For 11 zirconium-doped crystals, I calculated the change in volume per atom and distance to the site's neighbours with r2SCAN+D3(BJ) in the unnamed code. The results are in the table below.

| crystal | crystal structure | defect | change in volume (%) | mean distance to neighbours (Å) |
|---|---|---|---|---|
| V2O5 | Pmmn | Zr-doped, cell of 28 atoms | 1.0 | 2.0670 |
| Ba2LaTaO6 | R-3 | Zr-doped, cell of 40 atoms | 0.8 | 2.0879 |
| YSc4N5 | I4/mmm | Zr-doped, cell of 50 atoms | -1.2 | 2.2300 |
| WS2 | P6_3/mmc | Zr-doped, cell of 24 atoms | 2.1 | 2.4942 |
| Cu2ZnSnSe4 | I-42m | Zr-doped, cell of 40 atoms | -0.2 | 2.5528 |
| Al2PBrCl2 | P2/m | Zr-doped, cell of 24 atoms | 2.1 | 2.5627 |
| Nb6AsP5 | C2 | Zr-doped, cell of 60 atoms | 0.5 | 2.5907 |
| NbS3 | P-1 | Zr-doped, cell of 32 atoms | -0.2 | 2.6060 |
| InSe | P-6m2 | Zr-doped, cell of 32 atoms | -0.5 | 2.6796 |
| SnSe2 | CdI2 type | Zr-doped, cell of 27 atoms | 0.4 | 2.7159 |
| InSb | zinc blende | Zr-doped, cell of 32 atoms | 0.9 | 2.8242 |

Across these crystals, the change in volume per atom and the distance to the site's neighbours vary without any clear relation to each other. At 2.8242 Å, the distance to the site's neighbours of Zr-doped InSb is the largest in the table. That of Zr-doped V2O5, at 2.0670 Å, is the smallest.